## Worked example: the longitudinal speed of sound and basal-plane lattice thermal conductivity at 300 K of crystals that contain aluminium

We begin with a table of 6 crystals that contain aluminium. It shows the longitudinal speed of sound and basal-plane lattice thermal conductivity at 300 K of each crystal, calculated in VASP 6.6.1 with PBEsol.

| crystal | structure | longitudinal speed of sound (km/s) | basal-plane lattice thermal conductivity at 300 K (W/(m K)) |
|---|---|---|---|
| GaAl3N4 | P-4m2 | 9.4 | 139.1 |
| Al6P5N | P31m | 8.1 | 43.5 |
| GaAl3As4 | I-42m | 5.5 | 39.3 |
| GaAlAs2 | P3m1 | 5.3 | 35.0 |
| AlGaSbAs | R3m | 4.7 | 22.7 |
| CsAlC2O6 | R-3 | 5.5 | 4.1 |

The table suggests a connection between longitudinal speed of sound and basal-plane lattice thermal conductivity at 300 K. Crystals with a higher longitudinal speed of sound usually show a higher basal-plane lattice thermal conductivity at 300 K as well. The trend does not hold for CsAlC2O6 and GaAlAs2. Although the longitudinal speed of sound of CsAlC2O6 is higher (5.5 km/s compared with 5.3 km/s), its basal-plane lattice thermal conductivity at 300 K of 4.1 W/(m K) is lower than the 35.0 W/(m K) of GaAlAs2.